The table lists 15 crystals of space group P31m that contain antimony together with their lattice parameter a and density, as calculated with PET-OMat-S in UPET. Unlike the other columns, the mean atomic mass comes straight from the formula rather than from the calculations.

<table>
<tr><th>crystal</th><th>mean atomic mass (u)</th><th>a (Å)</th><th>density (g/cm³)</th></tr>
<tr><td>Al3B3SbP2N3</td><td>28</td><td>5.6353</td><td>3.7</td></tr>
<tr><td>Ga3B2SbAs3N3</td><td>52</td><td>6.0892</td><td>5.6</td></tr>
<tr><td>Ga3InSb2N6</td><td>54</td><td>5.7128</td><td>6.1</td></tr>
<tr><td>Al3In3SbAs2P3</td><td>66</td><td>7.2094</td><td>4.2</td></tr>
<tr><td>Al3In3SbAs3P2</td><td>69</td><td>7.2766</td><td>4.4</td></tr>
<tr><td>Al3Ga3Sb3As2P</td><td>70</td><td>7.2472</td><td>4.4</td></tr>
<tr><td>AlIn3B2Sb3P3</td><td>71</td><td>7.0378</td><td>4.9</td></tr>
<tr><td>Al2In3BSb3P3</td><td>72</td><td>7.2577</td><td>4.6</td></tr>
<tr><td>Al3GaB2Sb6</td><td>75</td><td>7.2053</td><td>4.8</td></tr>
<tr><td>Al5InSb6</td><td>82</td><td>7.6993</td><td>4.3</td></tr>
<tr><td>Al2GaIn3Sb3As3</td><td>88</td><td>7.5647</td><td>4.9</td></tr>
<tr><td>AlGa2In3Sb3As3</td><td>92</td><td>7.5803</td><td>5.1</td></tr>
<tr><td>AlGa5Sb6</td><td>92</td><td>7.6040</td><td>5.1</td></tr>
<tr><td>AlGa2In3Sb6</td><td>103</td><td>7.8691</td><td>5.2</td></tr>
<tr><td>ZrRuSb</td><td>105</td><td>6.8406</td><td>9.0</td></tr>
</table>

AlGa2In3Sb6 comes out on top for lattice parameter a with 7.8691 Å, while Al3B3SbP2N3 sits at the bottom with 5.6353 Å. On the whole, the lattice parameter a follows the mean atomic mass upward, although some crystals may not fit the trend. The trend does not hold for ZrRuSb compared with Al3In3SbAs3P2. With 105 u against 69 u, ZrRuSb has the higher mean atomic mass, but its lattice parameter a of 6.8406 Å is smaller than that of Al3In3SbAs3P2, which is 7.2766 Å. Splitting the table, we find a mean lattice parameter a of 5.8124 Å for the 3 crystals that contain nitrogen and 7.3660 Å for the others.